# Table of elastic constant C13, mean nearest-neighbour distance and elastic constant C33: crystals that contain tin

Here you will find 7 crystals that contain tin together with their elastic constant C13, mean nearest-neighbour distance and elastic constant C33. Every value comes from a SevenNet-0+D3(BJ) calculation run in SevenNet.

| crystal | structure | C13 (GPa) | mean nearest-neighbour distance (Å) | C33 (GPa) |
|---|---|---|---|---|
| RbKSn2O3 | R-3m | 2.4 | 2.33 | 34.8 |
| GeSn2Se6 | P-31m | 9.3 | 2.61 | 12.8 |
| TiSnS4 | P3m1 | 13.2 | 2.50 | 36.3 |
| ZnSnO2 | I4mm | 49.1 | 2.10 | 151.9 |
| Ba3ZrSn2O9 | P-3m1 | 92.0 | 2.26 | 258.8 |
| LiSn2BiO6 | P4/mmm | 98.8 | 2.18 | 317.2 |
| Si6SnC7 | R3m | 110.1 | 1.90 | 390.8 |

Of all entries, Si6SnC7 has the smallest mean nearest-neighbour distance and GeSn2Se6 the largest, at 1.90 Å and 2.61 Å respectively. Crystals with a higher elastic constant C33 tend to have a smaller mean nearest-neighbour distance, though not in every case. One exception is TiSnS4. Its elastic constant C33 is higher than that of RbKSn2O3 (36.3 GPa against 34.8 GPa), yet its mean nearest-neighbour distance is larger (2.50 Å against 2.33 Å).

Keep in mind that these results say nothing about whether each crystal can be made. Some are known only from calculations.